**Calculated band gaps of crystals that contain gallium**

The table lists the band gaps of 13 crystals that contain gallium, calculated with WC in FLEUR. The crystal structures were relaxed beforehand with r2SCAN. The mean atomic mass is derived from the composition and does not depend on the calculations.

| crystal | structure | band gap (eV) | mean atomic mass (u) |
|---|---|---|---|
| GaHgTe2 | I4/mcm | 0.000 | 131.38 |
| Ga2In2Te3Se | Fmm2 | 0.186 | 103.86 |
| GaSb | P4/mmm | 0.000 | 95.74 |
| AlGa2SbAs2 | P3m1 | 0.000 | 73.01 |
| GaGe | zinc blende | 0.000 | 71.18 |
| Ga2Cu | CdI2 type | 0.000 | 67.66 |
| LaAl2Ga2 | P-3m1 | 0.000 | 66.46 |
| Al3GaAs3P | Pm | 1.226 | 50.80 |
| AlGaIn2O6 | P-6m2 | 1.824 | 42.23 |
| Al2GaP3 | P3m1 | 1.432 | 36.10 |
| Sc6GaInN8 | C2 | 0.808 | 35.40 |
| Ga3BN4 | P-43m | 2.482 | 34.50 |
| YAl2GaN4 | Pm | 2.061 | 33.58 |

The band gap and the mean atomic mass tend to run in opposite directions: a larger band gap usually comes with a lower mean atomic mass. Ga2In2Te3Se does not follow this tendency: its band gap is larger than that of Ga2Cu (0.186 eV compared with 0.000 eV), yet its mean atomic mass is higher (103.86 u compared with 67.66 u). A mean band gap of 1.784 eV is found for the 3 crystals that contain nitrogen, against 0.467 eV for the remaining ones.